Volume per atom, elastic constant C13 and elastic constant C44 of crystals of four elements

The values in the following table are the volume per atom, elastic constant C13 and elastic constant C44 of 17 crystals of four elements. I obtained them from MACE-MPA-0 calculations carried out in MACE. Unlike the other columns, the mean atomic mass comes from the formula and not from any calculation.

```
crystal              volume per atom (Å³)  C13 (GPa)  C44 (GPa)  mean atomic mass (u)
BaNa2SnO4 (P-6m2)                   18.16      18.95       28.4                  45.8
Al2GaIn4Sb7 (R3m)                   33.36      24.97       17.0                 102.5
Ca2GaAgTe4 (I-42m)                  38.64      27.48        5.7                  96.0
MgPbTeSe (R3m)                      28.26      29.98       26.6                 109.5
Zn4CdTeS4 (R3m)                     23.14      33.61       18.0                  63.0
Mn2BeSeS2 (P3m1)                    19.92      34.70       10.0                  43.7
Zn4HgSe2S3 (R3m)                    22.78      36.80       19.7                  71.6
LuYBiSb (R3m)                       30.03      41.76       45.0                 148.7
GaAu2Sn2Sb (P-4m2)                  24.97      55.15        0.7                 137.1
HfAg2PbO4 (P-3m1)                   16.23      77.70        4.4                  83.2
Sr2ZrNbO6 (P4/mmm)                  14.19      81.96       58.8                  45.5
Y2ScAlN4 (R-3m)                     12.31      84.41      110.6                  38.2
Co5Ru2Si2Ge2 (P3m1)                 12.83     126.80       44.6                  63.5
LaAl2BiO6 (P4/mmm)                  11.08     137.69      132.5                  49.8
Zr2Ru2AsP (P-6)                     16.02     174.93       94.5                  81.7
HfV2CN2 (P3m1)                       9.83     191.12      152.8                  53.4
HfTaNbN3 (I4mm)                     11.30     207.36       73.7                  82.4
```

On the whole, the elastic constant C44 is lower where the volume per atom is larger. The tendency does not hold for LuYBiSb and HfAg2PbO4: with 30.03 Å³ the volume per atom of LuYBiSb is larger than the 16.23 Å³ of HfAg2PbO4, while the elastic constant C44 of LuYBiSb, 45.0 GPa, is higher than that of HfAg2PbO4, 4.4 GPa. A mean elastic constant C44 of 112.4 GPa for the 3 crystals that contain nitrogen stands against a mean of 36.1 GPa for all others. HfAg2PbO4 and Zr2Ru2AsP have nearly the same volume per atom, 16.23 Å³ and 16.02 Å³, but clearly different elastic constants C44: 4.4 GPa and 94.5 GPa. No crystal here exceeds the elastic constant C44 of HfV2CN2, which is 152.8 GPa, and none falls below that of GaAu2Sn2Sb, which is 0.7 GPa.